## Crystals that contain tungsten compared by Young's modulus, elastic constant C33, longitudinal speed of sound and elastic constant C12

Using the unnamed code at the PBEsol level, the Young's modulus, elastic constant C33, longitudinal speed of sound and elastic constant C12 were obtained for 9 crystals that contain tungsten. They are listed below.

| crystal | Young's modulus (GPa) | C33 (GPa) | longitudinal speed of sound (km/s) | C12 (GPa) |
|---|---|---|---|---|
| CaWS4 (I4_1/a) | 35.9 | 49 | 3.8 | 33.8 |
| SrMnWO6 (P312) | 123.2 | 117 | 5.4 | 106.9 |
| RuW (P4/mmm) | 381.0 | 474 | 5.7 | 140.2 |
| WB2 (P6_3/mmc) | 566.5 | 714 | 7.2 | 160.9 |
| HfW2C3 (P-3m1) | 479.9 | 534 | 6.3 | 174.6 |
| Ta3W (P4/mmm) | 199.3 | 326 | 4.3 | 188.1 |
| Ta5W4Mo (P4/mmm) | 222.0 | 389 | 4.6 | 194.2 |
| WMo7N8 (P3m1) | 564.9 | 774 | 8.1 | 208.6 |
| Nb4WC2N3 (P-6m2) | 522.6 | 838 | 8.0 | 245.5 |

At 566.5 GPa, the Young's modulus of WB2 is the highest in the table. That of CaWS4, 35.9 GPa, is the lowest. On the whole, the elastic constant C33 is higher where the Young's modulus is higher. The tendency does not hold for WB2 and Nb4WC2N3. Although WB2 has the higher Young's modulus of the two (566.5 GPa, 522.6 GPa), its elastic constant C33 of 714 GPa is lower than the 838 GPa of Nb4WC2N3.